Listed below are 11 crystals of space group Cm that contain nitrogen together with their volume per atom, lattice parameter b and band gap, as calculated with AM05 in VASP.

| crystal | volume per atom (Å³) | b (Å) | band gap (eV) |
|---|---|---|---|
| SiGeN2O | 12.989 | 2.9836 | 3.838 |
| Al2GaInN4 | 11.876 | 3.2228 | 1.770 |
| Y2AlGa3N6 | 13.011 | 3.3280 | 1.730 |
| YAl2InN4 | 13.436 | 3.3668 | 1.538 |
| ScAlIn2N4 | 13.811 | 3.4050 | 1.359 |
| Y2AlIn3N6 | 12.591 | 3.3211 | 0.620 |
| AlGaIn2N4 | 13.146 | 3.3268 | 0.595 |
| Y2Sc3AlN6 | 12.007 | 3.2234 | 0.220 |
| NbN | 11.831 | 3.0171 | 0.000 |
| InTlN2 | 16.460 | 3.6067 | 0.000 |
| HfWN2 | 10.658 | 2.9426 | 0.000 |

The lattice parameter b spans a range from 2.9426 Å for HfWN2 to 3.6067 Å for InTlN2. On the whole, the lattice parameter b is larger in crystals whose volume per atom is larger, although not in every case. Compare SiGeN2O with Al2GaInN4. Although SiGeN2O has the larger volume per atom (12.989 Å³ versus 11.876 Å³), its lattice parameter b of 2.9836 Å is smaller than that of Al2GaInN4, which is 3.2228 Å. A useful split is between the 6 crystals that contain indium and the others. The mean lattice parameter b is 3.3749 Å for the former and 3.0989 Å for the latter. As a rule, the band gaps from AM05 fall below those found in measurements.